Band gaps across crystals that contain sulfur

I ran SCAN calculations in VASP on 14 crystals that contain sulfur, and the table below collects their band gaps. Before these calculations, all structures were relaxed with PBE+D3(BJ). The mean atomic mass is not a calculated result. It follows directly from the formula.

| crystal | mean atomic mass (u) | band gap (eV) |
|---|---|---|
| SbSBr (Pnma) | 77.9 | 1.82 |
| NbS2Br2 (C2/m) | 63.4 | 1.58 |
| W2SeS3 (Pm) | 90.5 | 1.02 |
| WMoS4 (P-3m1) | 68.0 | 0.90 |
| WSeS (P-3m1) | 98.3 | 0.86 |
| Sn2Se3S (Pm) | 84.4 | 0.78 |
| Mo4Se3S5 (P3m1) | 65.1 | 0.41 |
| MoSeS (P3m1) | 69.0 | 0.36 |
| ZrSeS (P-3m1) | 67.4 | 0.33 |
| NbW2MoS8 (Pmm2) | 67.8 | 0.00 |
| SbPS4 (P3m1) | 46.8 | 0.00 |
| ReMoSe3S (P3m1) | 91.9 | 0.00 |
| ReWS4 (P-3m1) | 83.0 | 0.00 |
| Re4Te2Se3S3 (Pm) | 111.1 | 0.00 |

For W2SeS3 and ReMoSe3S, a near match in mean atomic mass (90.5 u, 91.9 u) comes with a clear gap in band gap (1.02 eV, 0.00 eV). Sorting by mean atomic mass does not bring the band gap into any recognisable order. The 3 crystals that contain rhenium have a mean band gap of 0.00 eV. The others average 0.73 eV. These calculations do not show whether every one of these crystals can be made, and some exist only on paper.